Volume per atom, density and formation energy: calculated values for crystals of four elements

The table lists the volume per atom, density and formation energy of 12 crystals of four elements, calculated with PBEsol in the unnamed code.

```json
[
  {"crystal": "SnPbB2O6 (R-3)", "volume per atom (Å³)": 12.091, "density (g/cm³)": 6.09, "formation energy (eV/atom)": -2.0206},
  {"crystal": "TiNb2WS8 (Cm)", "volume per atom (Å³)": 20.895, "density (g/cm³)": 4.46, "formation energy (eV/atom)": -0.8478},
  {"crystal": "ZnHgPb2S4 (Cm)", "volume per atom (Å³)": 25.131, "density (g/cm³)": 6.68, "formation energy (eV/atom)": -0.4302},
  {"crystal": "La2NiSiS6 (P4/mmm)", "volume per atom (Å³)": 18.542, "density (g/cm³)": 4.99, "formation energy (eV/atom)": -1.2078},
  {"crystal": "Si4Ge3Sn4C5 (Pm)", "volume per atom (Å³)": 16.824, "density (g/cm³)": 5.34, "formation energy (eV/atom)": 0.4787},
  {"crystal": "SrTaNO2 (Pmc2_1)", "volume per atom (Å³)": 13.076, "density (g/cm³)": 7.99, "formation energy (eV/atom)": -2.4960},
  {"crystal": "Ti4In2BO (P-3m1)", "volume per atom (Å³)": 14.990, "density (g/cm³)": 6.20, "formation energy (eV/atom)": -0.9322},
  {"crystal": "WMoSi3Ge (P4mm)", "volume per atom (Å³)": 13.693, "density (g/cm³)": 8.83, "formation energy (eV/atom)": -0.4210},
  {"crystal": "Ac4CdHgGe2 (R-3m)", "volume per atom (Å³)": 29.909, "density (g/cm³)": 9.48, "formation energy (eV/atom)": -0.4921},
  {"crystal": "Ba2VMnO6 (Pmm2)", "volume per atom (Å³)": 12.066, "density (g/cm³)": 6.56, "formation energy (eV/atom)": -2.5626},
  {"crystal": "Li8SeS3O16 (P1)", "volume per atom (Å³)": 12.133, "density (g/cm³)": 2.38, "formation energy (eV/atom)": -1.8636},
  {"crystal": "ThCuAgS3 (Cmcm)", "volume per atom (Å³)": 20.229, "density (g/cm³)": 6.84, "formation energy (eV/atom)": -1.0095}
]
```

As a rule, a larger volume per atom goes with a higher formation energy, though not in every case. Compare ThCuAgS3 (volume per atom 20.229 Å³, formation energy -1.0095 eV/atom) with WMoSi3Ge (volume per atom 13.693 Å³, formation energy -0.4210 eV/atom). The volume per atom is larger for ThCuAgS3, but the formation energy is lower, contrary to the tendency. The tendency is also broken by TiNb2WS8 and Si4Ge3Sn4C5. Although the volume per atom of TiNb2WS8 is larger, at 20.895 Å³ against 16.824 Å³, its formation energy of -0.8478 eV/atom is lower than the 0.4787 eV/atom of Si4Ge3Sn4C5. Of the crystals in the table, 5 contain oxygen. Their mean volume per atom is 12.871 Å³, against 20.746 Å³ for the remaining crystals. The volume per atom ranges from 12.066 Å³ for Ba2VMnO6 to 29.909 Å³ for Ac4CdHgGe2.